**The volume per atom, formation energy, bulk modulus and Young's modulus of crystals of four elements from calculation**

Listed below are the volume per atom, formation energy, bulk modulus and Young's modulus of 20 crystals of four elements. All values were calculated with PET-MAD-S 1.6 in UPET.

| crystal | structure | volume per atom (Å³) | formation energy (eV/atom) | bulk modulus (GPa) | Young's modulus (GPa) |
|---|---|---|---|---|---|
| Tl3AsSeS2 | Cm | 28.6 | -0.41 | 17.73 | 18.4 |
| NaYTeSe | R3m | 28.4 | -1.80 | 33.98 | 55.6 |
| YAl4Ga3N8 | Pm | 11.6 | -1.20 | 182.46 | 221.8 |
| AlGa5As2N4 | P3m1 | 14.5 | -0.34 | 122.09 | 151.6 |
| BeHgSn2As4 | I-4 | 25.2 | -0.14 | 60.02 | 80.5 |
| Al2B4P5N | Cm | 12.8 | -0.45 | 154.17 | 273.3 |
| TiW2Si5Ge | I4mm | 13.8 | -0.29 | 169.33 | 331.9 |
| TaSi8SnC10 | R3m | 11.3 | -0.10 | 200.19 | 348.7 |
| Zn3Cd2SeS4 | Cm | 22.3 | -0.91 | 65.61 | 66.1 |
| AlCdAgTe3 | Cm | 32.2 | -0.48 | 43.17 | 41.1 |
| TaSi2Ge2C | P3m1 | 18.3 | 0.23 | 117.96 | 118.1 |
| ZrHf2NbN4 | P-6m2 | 11.4 | -1.80 | 230.93 | 424.9 |
| Al4SbAs2P | P3m1 | 23.9 | -0.50 | 65.75 | 93.2 |
| TiZnSeC | Pmm2 | 17.3 | -0.35 | 93.83 | 88.4 |
| Cd2SnPb2Te5 | R3m | 31.7 | -0.43 | 42.38 | 45.2 |
| Zr2HfTi2N5 | R-3m | 11.0 | -1.94 | 223.11 | 353.0 |
| AlGa3BiSb3 | Pmm2 | 29.8 | -0.18 | 47.14 | 68.7 |
| Ta2Nb2WC5 | R-3m | 11.0 | -0.53 | 254.78 | 346.4 |
| InCuAg5Sn | Pm | 17.8 | 0.03 | 82.37 | 65.9 |
| Lu6ZnSnC2 | P4/mmm | 20.7 | -0.65 | 97.26 | 168.7 |

TaSi2Ge2C has the highest formation energy in the table (0.23 eV/atom), and Zr2HfTi2N5 has the lowest formation energy (-1.94 eV/atom). The data show no clear connection between the Young's modulus and the formation energy. With almost equal Young's modulus (353.0 GPa vs. 346.4 GPa), Zr2HfTi2N5 and Ta2Nb2WC5 still differ clearly in formation energy (-1.94 eV/atom vs. -0.53 eV/atom). For the 5 crystals that contain nitrogen, the mean formation energy is -1.15 eV/atom, compared with -0.43 eV/atom for the rest.